For 8 films that contain oxygen, the electron affinity, ionisation energy and band gap below were computed with HSE06 using the unnamed plane-wave code. Each structure was first relaxed with LDA.

```
crystal	crystal structure	film	electron affinity (eV)	ionisation energy (eV)	band gap (eV)
CaMoO4(001)	I4_1/a	8.3 Å	3.600	8.47	4.9
LaYO3(001)	C2/m	5.7 Å	1.216	5.75	4.5
TiO2(001)	rutile	14.6 Å	3.111	6.92	3.8
Ga2O3(001)	C2/m	22.3 Å	4.848	7.87	3.0
ZrTi3O8(010)	Cmmm	9.8 Å	4.984	8.12	3.1
ScInO3(0001)	R-3	9.5 Å	2.706	7.40	4.7
La2YScO6(010)	Cm	7.5 Å	1.009	5.08	4.1
LuTaO4(010)	Pc	10.1 Å	3.003	8.43	5.4
```

ZrTi3O8(010) has the largest electron affinity in the table, 4.984 eV, and La2YScO6(010) the smallest, 1.009 eV. Crystals with a higher ionisation energy mostly have a larger electron affinity as well. Compare CaMoO4(001) and ZrTi3O8(010): the ionisation energy is 8.47 eV against 8.12 eV, so higher for CaMoO4(001), but the electron affinity of CaMoO4(001), 3.600 eV, is smaller than the 4.984 eV of ZrTi3O8(010). A further exception concerns LuTaO4(010) and Ga2O3(001). Although the ionisation energy of LuTaO4(010) is higher (8.43 eV against 7.87 eV), its electron affinity is smaller (3.003 eV against 4.848 eV).